## Results for crystals of space group R-3: density and mean nearest-neighbour distance

We calculate density and mean nearest-neighbour distance for 6 crystals of space group R-3 with PET-OMat-S, running UPET, and list the results below. Mean atomic mass needs no calculation. The formula fixes it.

| crystal | density (g/cm³) | mean atomic mass (u) | mean nearest-neighbour distance (Å) |
|---|---|---|---|
| Sr3Au2 | 6.44 | 131.4 | 3.230 |
| Na6InAuS4 | 3.11 | 48.2 | 2.638 |
| LiAsF6 | 3.21 | 24.5 | 1.810 |
| Ga2S3 | 4.02 | 47.1 | 2.446 |
| Li6InAuS4 | 3.50 | 40.1 | 2.404 |
| K6InAuS4 | 2.66 | 56.2 | 2.833 |

The mean atomic mass and the mean nearest-neighbour distance put the crystals in identical order.